For 10 films that contain germanium I calculated the surface energy, work function and net spin moment per atom with PBEsol, using VASP 6.6.1, and collected the results below.

```
crystal        crystal structure    film  surface energy (J/m²)  work function (eV)  net moment per atom (μB)
MnGe(001)                  P2_13   4.7 Å                    1.5                4.43                       1.2
FeGe(001)                  P2_13  11.5 Å                    1.7                4.48                       0.7
Fe3Ge(0001)             P6_3/mmc   4.2 Å                    1.9                4.82                       1.7
MnNi2Ge(110)             Heusler   8.1 Å                    1.6                4.64                       1.0
ThMn2Ge2(100)             I4/mmm   6.0 Å                    2.0                3.99                       0.9
LaMn2Ge2(101)             I4/mmm   7.5 Å                    1.6                4.39                       1.0
CoRuSiGe(110)               P4mm   6.6 Å                    1.5                4.80                       0.1
VGeO4(100)                  Cmmm  12.7 Å                    0.8                6.27                       0.1
CoGe(110)              CsCl type   6.1 Å                    0.8                4.77                       0.0
VGeSn(010)                  Fdd2  11.2 Å                    1.1                4.33                       0.2
```

There is a rough trend. A higher surface energy usually comes with a larger net spin moment per atom. FeGe(001) and MnGe(001) go against this. FeGe(001) has the higher surface energy of the two (1.7 J/m² against 1.5 J/m²), yet its net spin moment per atom is smaller: 0.7 μB against 1.2 μB.

For the 4 crystals that contain manganese, the net spin moment per atom averages 1.0 μB. The others average 0.5 μB. Of all the crystals here, CoGe(110) has the smallest net spin moment per atom, 0.0 μB, and Fe3Ge(0001) the largest, 1.7 μB.